Point defects in crystals that contain germanium: distance to the site's neighbours and density of states near the Fermi level

Here are distance to the site's neighbours and density of states near the Fermi level for 15 point defects in crystals that contain germanium. The calculations used PBE and were carried out in GPAW.

| crystal | crystal structure | defect | mean distance to neighbours (Å) | DOS within 0.4 eV of the Fermi level (states/eV per atom) |
|---|---|---|---|---|
| Hf4Co7Ge6 | Im-3m | 12.5% Nb | 2.77 | 0.54 |
| Ge | Pm-3m | Si-doped, cell of 32 atoms | 2.61 | 0.48 |
| Ti4Si7Ge | C2 | 14.3% Al | 2.72 | 0.45 |
| ZrTiSi2Ge2 | C2 | 25% Al | 2.85 | 0.45 |
| Ti2Si3Ge | C2 | 16.7% As | 2.75 | 0.33 |
| Ru2SiGe | P4/mmm | 25% As | 2.60 | 0.28 |
| PdPt3Si3Ge | Pm | 16.7% Al | 2.65 | 0.25 |
| WSiGe | I4mm | Sb-doped, cell of 27 atoms | 2.76 | 0.22 |
| Al2GeI2 | – | P-doped, sheet, cell of 35 atoms | 2.55 | 0.22 |
| GeSn | zinc blende | 12.5% In | 2.65 | 0.19 |
| Ge3C2 | Cm | 12.5% B | 1.86 | 0.18 |
| Si3Ge4C | Pm | 6.25% Sb | 2.60 | 0.17 |
| Si3Ge | R-3 | In-doped, cell of 32 atoms | 2.65 | 0.16 |
| Si2GeC | P3m1 | P-doped, cell of 36 atoms | 2.41 | 0.16 |
| SiGeC | C2/m | 12.5% Ga | 2.05 | 0.10 |

Where the distance to the site's neighbours is larger, the density of states near the Fermi level is usually higher too. Sb-doped WSiGe and Si-doped Ge are one exception to this. The distance to the site's neighbours of Sb-doped WSiGe is larger (2.76 Å against 2.61 Å). Its density of states near the Fermi level is lower (0.22 states/eV per atom against 0.48 states/eV per atom). The mean density of states near the Fermi level is 0.15 states/eV per atom for the 4 crystals that contain carbon. For the remaining crystals it is 0.32 states/eV per atom.